**Computed density of states near the Fermi level and outward shift of the neighbours for a set of point defects in crystals that contain oxygen**

Here the density of states near the Fermi level and outward shift of the neighbours of 14 point defects in crystals that contain oxygen are shown. Each value was calculated in the unnamed plane-wave code, with r2SCAN as the method.

\begin{tabular}{lrrrr}
\hline
crystal & crystal structure & defect & DOS within 0.4 eV of the Fermi level (states/eV per atom) & mean outward shift of neighbours (Å) \\
\hline
Ba6Bi3O2 & I4/mmm & O vacancy, cell of 32 atoms & 0.46 & 0.264 \\
Mg2BiO4 & spinel & Bi-on-Mg antisite, cell of 28 atoms & 0.20 & -0.009 \\
CoPdO2 & R-3m & Co-on-Pd antisite, cell of 28 atoms & 0.18 & -0.065 \\
NbVO4 & I4\_1md & V-on-Nb antisite, cell of 36 atoms & 0.31 & -0.015 \\
BaIr2O6 & P-31m & Ir vacancy, cell of 26 atoms & 0.56 & 0.346 \\
Ba2CaNb4PbO12 & I4/mmm & Pb-on-Ba antisite, cell of 40 atoms & 0.30 & 0.004 \\
BaNb2PbO6 & P4/mmm & Pb vacancy, cell of 39 atoms & 0.25 & 0.053 \\
LiTiO2 & R-3m & Li vacancy, cell of 27 atoms & 0.42 & 0.101 \\
Ag2GeO3 & Pmmn & Ge vacancy, cell of 23 atoms & 0.39 & 0.384 \\
CaNi3O4 & Pm-3n & O vacancy, cell of 31 atoms & 0.38 & -0.013 \\
IrBiO4 & C2/c & Bi-on-Ir antisite, cell of 36 atoms & 0.49 & 0.160 \\
Ag2O & CdI2 type & Ag vacancy, cell of 26 atoms & 0.56 & 0.117 \\
AlSi2O6 & C222 & Al-on-Si antisite, cell of 36 atoms & 0.65 & 0.111 \\
SrCu2O3 & Cmmm & O vacancy (6-fold site), cell of 35 atoms & 0.32 & -0.008 \\
\hline
\end{tabular}

In general, the outward shift of the neighbours tends to be larger where the density of states near the Fermi level is higher. This is a tendency, not a strict rule. The trend does not hold everywhere. Compared with the Ge vacancy in Ag2GeO3, the Al-on-Si antisite in AlSi2O6 has a higher density of states near the Fermi level (0.65 states/eV per atom against 0.39 states/eV per atom), but its outward shift of the neighbours is smaller (0.111 Å against 0.384 Å). A further exception is found for the O vacancy in CaNi3O4 and the Pb vacancy in BaNb2PbO6. The higher density of states near the Fermi level is held by the O vacancy in CaNi3O4 (0.38 states/eV per atom against 0.25 states/eV per atom), yet its outward shift of the neighbours is smaller: -0.013 Å compared with 0.053 Å for the Pb vacancy in BaNb2PbO6.